This entry collects calculated values of the band gap and ionisation energy for 16 films that contain antimony. All calculations were carried out in CP2K 2026.2 at the PBE level. Relaxation of the crystal structures had been carried out beforehand with PBEsol.

```
crystal           crystal structure    film  band gap (eV)  ionisation energy (eV)
InSb(110)               zinc blende   4.6 Å            1.1                   4.734
La2BiSb(11-20)                 R-3m   4.6 Å            0.7                   3.872
Bi2Sb2Te5Se(010)                 Cm   4.3 Å            1.2                   4.708
AgSbTe2(11-20)                 R-3m   4.3 Å            0.7                   4.200
BiSbTe2Se(010)                   Cm   8.5 Å            0.4                   4.716
Al2In3SbP4(010)                  Cm   8.2 Å            1.3                   5.354
Al2SbP(11-20)                  P3m1   8.2 Å            1.3                   5.191
K3Sb(110)                     Fm-3m   8.9 Å            0.1                   2.847
InAlSb2(11-20)                  R3m   9.0 Å            0.8                   4.720
Ga5Sb3As2(11-20)                R3m   4.2 Å            1.1                   4.841
Ge2Sb2Te5(010)                   Cm   6.0 Å            0.4                   4.376
B3BiSbAs(11-20)                P3m1   3.7 Å            1.0                   4.784
Ga2In3Sb5(100)                   C2  15.1 Å            0.6                   4.723
Al5Sb2P3(100)                 I-4m2   4.1 Å            1.2                   5.087
In2SbP(11-20)                  P3m1   6.6 Å            0.7                   4.996
GaInSb2(11-20)                 P3m1   4.5 Å            1.3                   5.014
```

Among the crystals listed, Al2In3SbP4(010) has the highest ionisation energy, at 5.354 eV, and K3Sb(110) the lowest, at 2.847 eV. In general, a higher ionisation energy goes together with a larger band gap in this set, although the relation is not strict.

One departure from this pattern concerns In2SbP(11-20) and Bi2Sb2Te5Se(010). The ionisation energy of In2SbP(11-20) is higher (4.996 eV against 4.708 eV), while its band gap is smaller (0.7 eV against 1.2 eV). Another case of this kind concerns BiSbTe2Se(010) and La2BiSb(11-20). The ionisation energy of BiSbTe2Se(010) is higher, at 4.716 eV as opposed to 3.872 eV, while its band gap is smaller, with 0.4 eV for BiSbTe2Se(010) and 0.7 eV for La2BiSb(11-20). A mean ionisation energy of 5.157 eV is found for the 4 entries that contain phosphorus, compared with 4.461 eV for the rest of the table. For BiSbTe2Se(010) and B3BiSbAs(11-20) the ionisation energy is nearly identical (4.716 eV and 4.784 eV), while the band gap differs noticeably (0.4 eV and 1.0 eV).